Below you'll find the volume per atom and formation energy of 10 crystals with the Heusler structure that contain tin. Everything was calculated in UPET 0.3.1 at the PET-OMat-S level. The mean atomic mass follows directly from the chemical formula, so no calculation was needed for it.

```
crystal  mean atomic mass (u)  volume per atom (Å³)  formation energy (eV/atom)
LiSnPb2                135.01                 27.66                     −0.1071
ZrRu2Sn                103.02                 16.93                     −0.5731
FeRh2Sn                 95.09                 15.35                     −0.2377
Cu2PdSn                 88.06                 15.14                     −0.1455
Ni2AuSn                108.27                 14.82                     −0.1191
Ni2AgSn                 85.99                 14.71                     −0.0515
Mn2WSn                 103.11                 14.16                      0.1318
TiCo2Sn                 71.11                 14.08                     −0.3820
CoCu2Sn                 76.18                 13.90                      0.1891
Ni2CuSn                 74.91                 13.30                     −0.1370
```

The largest volume per atom in the table belongs to LiSnPb2, at 27.66 Å³, and the smallest to Ni2CuSn, at 13.30 Å³. There's a general trend here: the higher the mean atomic mass, the larger the volume per atom, more or less. Mn2WSn and Cu2PdSn don't follow the trend. The mean atomic mass of Mn2WSn is 103.11 u, that of Cu2PdSn 88.06 u, yet Mn2WSn has the smaller volume per atom: 14.16 Å³ against 15.14 Å³. There's a further exception with ZrRu2Sn and Ni2AuSn. The mean atomic mass of Ni2AuSn (108.27 u) is higher than that of ZrRu2Sn (103.02 u), and yet the volume per atom of Ni2AuSn, 14.82 Å³, is smaller than that of ZrRu2Sn, 16.93 Å³.